For 20 crystals that contain yttrium, the minimum direct gap and effective electron mass were calculated with PBEsol in VASP and are given in the table.

```
crystal      structure  minimum direct gap (eV)  electron mass (mₑ)
YSc2GaN4            P1                      0.6               0.313
YGaIn4N6            Cm                      0.7               0.109
YGa3InN5          Imm2                      0.8               0.359
Y2In5N7           R-3m                      0.8               0.122
YSc4Al2N7           Cm                      1.0               0.268
YGaInN3           P3m1                      1.4               0.148
KYHg2Cl8            Cm                      2.1               0.859
YSc2InO6           R32                      2.2               0.415
YAlGa2N4           I-4                      2.5               0.253
YAl3Ga2N6           Cm                      2.6               0.248
YNbO4          P-42_1m                      2.7               1.343
La2YAlO6         Fm-3m                      2.9               0.625
Y2ScBiO6            R3                      3.2               3.917
YScAl2O6        P2_1/c                      3.3               0.469
Y2ScAlO6          I4/m                      3.4               0.810
Lu3Y3Ta2O14         C2                      3.6               1.186
LuYCl6             P-6                      3.9               1.026
La4Y2O9           C2/m                      3.9               1.218
Y2AsPO8          I-42d                      4.4               0.856
Y2O3              R-3c                      4.6               0.493
```

The largest minimum direct gap in the table belongs to Y2O3 (4.6 eV), the smallest to YSc2GaN4 (0.6 eV). On the whole, sorting by minimum direct gap also sorts by effective electron mass, with some departures. Compare Y2O3 with YNbO4: minimum direct gap 4.6 eV against 2.7 eV, effective electron mass 0.493 mₑ against 1.343 mₑ. The minimum direct gap of Y2O3 is larger, yet its effective electron mass is smaller. Y2AsPO8 has a larger minimum direct gap than Y2ScBiO6 (4.4 eV against 3.2 eV), yet a smaller effective electron mass (0.856 mₑ against 3.917 mₑ). This pair is a further exception. The mean minimum direct gap is 1.3 eV among the 8 crystals that contain nitrogen and 3.4 eV among the rest.